Maximum atomic spin moment, mean nearest-neighbour distance and density for a set of crystals of space group P4/mmm that contain nitrogen

The table lists the maximum atomic spin moment, mean nearest-neighbour distance and density of 11 crystals of space group P4/mmm that contain nitrogen, calculated with PBE in Quantum ESPRESSO 7.5. Unlike the other columns, the mean atomic mass was not calculated but taken from the formula. These calculations do not establish that every crystal considered here can be made. Some are known only on paper.

| crystal | max. spin moment of an atom (μB) | mean nearest-neighbour distance (Å) | mean atomic mass (u) | density (g/cm³) |
|---|---|---|---|---|
| Mn2GaCoN | 1.340 | 2.037 | 51 | 7.818 |
| Fe2Co2N | 2.212 | 2.022 | 49 | 7.657 |
| NbCrCN | 2.217 | 2.130 | 43 | 6.937 |
| TaCrN2 | 2.263 | 2.131 | 65 | 10.837 |
| Co2Cu2N | 1.605 | 2.039 | 52 | 7.869 |
| HfCrN2 | 2.498 | 2.188 | 65 | 10.063 |
| GaFeNi2N | 1.849 | 2.050 | 51 | 7.844 |
| GaFe2NiN | 1.824 | 2.051 | 51 | 7.720 |
| Fe2Ni2N | 2.756 | 2.037 | 49 | 7.539 |
| TiCrN2 | 2.142 | 2.089 | 32 | 5.737 |
| Cr6PdRuN2 | 1.908 | 2.071 | 55 | 8.011 |

There is a tendency for the mean atomic mass to be higher where the density is higher. TaCrN2 shows the highest density, 10.837 g/cm³. At the other end, TiCrN2 has the lowest density, 5.737 g/cm³.